**Formation energy, density and mean nearest-neighbour distance of crystals that contain germanium**

In the following table, 14 crystals that contain germanium are compared by their formation energy, density and mean nearest-neighbour distance. These values come from calculations with LDA in SIESTA 5.4.2.

```
crystal	structure	formation energy (eV/atom)	density (g/cm³)	mean nearest-neighbour distance (Å)
Li4Cd2SiGeO8	Pm	-2.2572	4.59	1.81
Ti4PdPt3Ge4	P-43m	-0.8211	9.59	2.54
Co2SiGe	P2_1	-0.5011	8.21	2.31
ScGe3BiTe6	R3m	-0.3515	6.60	2.86
GeSnSe2S2	Pm	-0.3280	5.19	2.53
ZnGe2SnN4	Cm	-0.1850	6.09	1.90
Ge2Sb4Te5Se3	R3m	-0.1671	6.35	2.90
GeSn	Pmna	0.0534	5.64	2.56
SiGe3Sn4	P3m1	0.0568	5.38	2.57
SiGe6Pb	Amm2	0.1375	5.71	2.48
Zr3Ge2Sn3C4	P3m1	0.2524	6.03	2.24
Si4Ge2PbC3	Imm2	0.2738	5.24	2.04
VGeSnC	P3m1	0.4323	6.18	2.17
GePb4C3	R3m	1.3221	9.10	2.35
```

Among these crystals, the formation energy is highest for GePb4C3 (1.3221 eV/atom) and lowest for Li4Cd2SiGeO8 (-2.2572 eV/atom). For this set of crystals, the mean nearest-neighbour distance does not follow the formation energy in any obvious way. A mean formation energy of 0.5702 eV/atom is found for the 4 crystals that contain carbon, while the other crystals have a mean of -0.4363 eV/atom.